**Bulk modulus and maximum zone-centre phonon frequency without LO shift of crystals that contain tungsten**

Below are the bulk modulus and maximum zone-centre phonon frequency without LO shift of 15 crystals that contain tungsten. All values were calculated with rVV10 using the unnamed plane-wave code.

\begin{tabular}{lrrr}
\hline
crystal & structure & bulk modulus (GPa) & max. phonon at Γ, no LO shift (cm⁻¹) \\
\hline
WMoO6 & Pmn2\_1 & 64.6 & 1010.6 \\
WMo3Te8 & Pmm2 & 40.3 & 271.5 \\
TaWSe4 & P-3m1 & 49.7 & 278.9 \\
WSe2 & P6\_3/mmc & 51.4 & 290.1 \\
Ti3WTe8 & P-6m2 & 36.3 & 263.7 \\
NbWS4 & P-6m2 & 57.1 & 397.4 \\
WMoO6 & P2\_1/m & 64.6 & 1012.3 \\
WMo3Te8 & Imm2 & 40.2 & 271.5 \\
WMoTe4 & Pmma & 40.4 & 265.2 \\
ReWTeS3 & P2\_1/m & 46.8 & 383.5 \\
WMo3S8 & P-6m2 & 58.2 & 445.5 \\
WSnSe2S2 & P3m1 & 41.9 & 327.9 \\
NbW3Se8 & P-6m2 & 50.5 & 301.6 \\
W3Te5O & Cm & 40.5 & 467.9 \\
PtWTe4 & P2/m & 45.2 & 175.1 \\
\hline
\end{tabular}

As a rough rule here, the higher the bulk modulus, the higher the maximum zone-centre phonon frequency without LO shift. WSe2 and W3Te5O go against this. The bulk modulus of WSe2 is higher (51.4 GPa versus 40.5 GPa), but its maximum zone-centre phonon frequency without LO shift, 290.1 cm⁻¹, is lower than the 467.9 cm⁻¹ of W3Te5O. The same happens with PtWTe4 and WMo3Te8 (Pmm2). At 45.2 GPa, PtWTe4 has the higher bulk modulus (40.3 GPa for WMo3Te8 (Pmm2)), and still its maximum zone-centre phonon frequency without LO shift of 175.1 cm⁻¹ is lower than the 271.5 cm⁻¹ found for WMo3Te8 (Pmm2).